Minimum direct gap, ionisation energy and electron affinity of films with (110) faces

Listed below are 6 films with (110) faces with their minimum direct gap, ionisation energy and electron affinity, all calculated with WC using GPAW. The geometries used here come from an earlier relaxation with HSE06.

| crystal | crystal structure | film | minimum direct gap (eV) | ionisation energy (eV) | electron affinity (eV) |
|---|---|---|---|---|---|
| SrGeF6(110) | Fm-3m | 8.9 Å | 4.35 | 7.409 | 3.062 |
| AlInP2(110) | I-42d | 4.0 Å | 2.15 | 5.697 | 3.605 |
| ZnBeTe2(110) | I-42d | 4.1 Å | 2.75 | 5.618 | 2.866 |
| SiN2(110) | Pa-3 | 9.4 Å | 0.94 | 5.504 | 4.777 |
| GaAlAs2(110) | I-42d | 14.0 Å | 1.24 | 5.126 | 4.355 |
| Ga2GeTe(110) | I-42d | 12.6 Å | 0.66 | 4.533 | 3.949 |

As a tendency, the minimum direct gap increases with the ionisation energy. AlInP2(110) has a higher ionisation energy than ZnBeTe2(110), 5.697 eV against 5.618 eV. Its minimum direct gap is nevertheless smaller, 2.15 eV against 2.75 eV. The values of ionisation energy span from 7.409 eV for SrGeF6(110) down to 4.533 eV for Ga2GeTe(110).